**A table of minimum direct gaps for crystals of space group P2_1/c**

This table brings together 11 crystals of space group P2_1/c and their minimum direct gaps. The numbers come from HSE06 calculations run in VASP. All calculations start from crystal structures relaxed with PBE+D3(BJ). The mean atomic mass is not a result of the calculations. It follows directly from the formula.

\begin{tabular}{lrr}
\hline
crystal & mean atomic mass (u) & minimum direct gap (eV) \\
\hline
P2Se3 & 59.8 & 2.39 \\
CuTe2Cl & 88.5 & 1.35 \\
NaBH4O4 & 10.2 & 7.00 \\
NbCl5 & 45.0 & 3.32 \\
PCl5 & 34.7 & 3.89 \\
As2S3 & 49.2 & 2.60 \\
SiSe2 & 62.0 & 3.13 \\
TaCl5 & 59.7 & 3.96 \\
AsCl5 & 42.0 & 2.86 \\
SiS2 & 30.7 & 4.17 \\
As2Se3 & 77.4 & 1.79 \\
\hline
\end{tabular}

Of all the crystals in the table, NaBH4O4 has the largest minimum direct gap at 7.00 eV, while CuTe2Cl has the smallest minimum direct gap at 1.35 eV. If you sort the crystals by mean atomic mass, the minimum direct gap generally falls as you go, if not at every single step. TaCl5 goes against this: its mean atomic mass is higher than that of AsCl5 (59.7 u against 42.0 u), yet its minimum direct gap is larger (3.96 eV against 2.86 eV). SiSe2 and As2S3 also go against the trend: SiSe2 has the higher mean atomic mass (62.0 u against 49.2 u), yet its minimum direct gap of 3.13 eV is larger than the 2.60 eV of As2S3.